For 10 crystals that contain titanium, the mean nearest-neighbour distance and elastic constant C11 were calculated with MACE-MPA-0 in MACE. The values are given below.

| crystal | mean nearest-neighbour distance (Å) | C11 (GPa) |
|---|---|---|
| Ti4Ag3Ir (P4/mmm) | 2.75 | 109.0 |
| LaTiPb (P6_3/mmc) | 3.11 | 119.5 |
| SrTiNiAs2 (I-4m2) | 2.65 | 125.7 |
| Ti2ZnPt (P4/mmm) | 2.74 | 134.7 |
| Ti4Au3Ir (P4/mmm) | 2.75 | 138.8 |
| TiNb2 (CdI2 type) | 2.82 | 176.2 |
| Ti2V2SiGe (P4mm) | 2.56 | 192.6 |
| Zr2TiN (P6_3/mmc) | 2.48 | 206.7 |
| TiCoNiSnO6 (R3) | 1.99 | 281.0 |
| Ti2WMoC2 (P3m1) | 2.11 | 449.0 |

As a rule, the mean nearest-neighbour distance falls as the elastic constant C11 rises in this table. TiNb2 and SrTiNiAs2 run against this. TiNb2 has the higher elastic constant C11 (176.2 GPa against 125.7 GPa), but its mean nearest-neighbour distance, 2.82 Å, is larger than the 2.65 Å of SrTiNiAs2. The highest elastic constant C11 in the table is found for Ti2WMoC2 (449.0 GPa), the lowest for Ti4Ag3Ir (109.0 GPa).